## The density, density of states near the Fermi level and volume per atom of crystals that contain sulfur

In this example, VASP 6.6.1 and rev-vdW-DF2 were used to calculate the density, density of states near the Fermi level and volume per atom for 18 crystals that contain sulfur, and the results are collected in the table below. Keep in mind that the mean atomic mass needs no calculation of this kind, since the formula already fixes it.

```
crystal,structure,density (g/cm³),DOS within 0.2 eV of the Fermi level (states/eV per atom),volume per atom (Å³),mean atomic mass (u)
FeCuSO,P4/nmm,5.0,1.117,13.932,42
CuS,rock salt,5.5,0.534,14.405,48
ZnGeS2,P4mm,4.0,0.152,20.951,51
MoS2,CdI2 type,5.0,0.419,17.557,53
Cr2SeS,P4mm,5.1,0.744,17.531,54
TiWSeS3,P3m1,5.9,0.282,18.944,68
ReMoS4,Cm,6.4,0.463,17.644,68
TiMo2Se4S2,P-3m1,5.8,0.368,19.574,69
FeSbTe2S2,P-6m2,6.2,0.649,22.273,83
PtWS4,P-6m2,7.5,0.513,18.701,85
PtReS4,C2/m,7.8,0.523,18.089,85
Te3CS,Cm,5.9,0.257,24.106,85
HgSnS2,P4mm,6.5,0.191,24.881,96
ZrPtTe2S2,Pm,7.0,0.193,23.928,101
NiPtTeS,R3m,8.7,0.684,19.639,103
Hf2TaTe3S3,Cm,7.6,0.455,24.622,113
HfPtTe2S2,Pm,8.0,0.188,24.015,115
Hf2Te2SeS,P3m1,7.5,0.199,26.657,121
```

One trend stands out: when the volume per atom is larger, the density of states near the Fermi level is in most cases lower. Exceptions do occur, such as FeSbTe2S2 compared with MoS2. With 22.273 Å³ against 17.557 Å³, FeSbTe2S2 has the larger volume per atom, but its density of states near the Fermi level (0.649 states/eV per atom) is higher than that of MoS2 (0.419 states/eV per atom). Looking down the column, FeCuSO has the highest density of states near the Fermi level in the table (1.117 states/eV per atom), while ZnGeS2 has the lowest (0.152 states/eV per atom).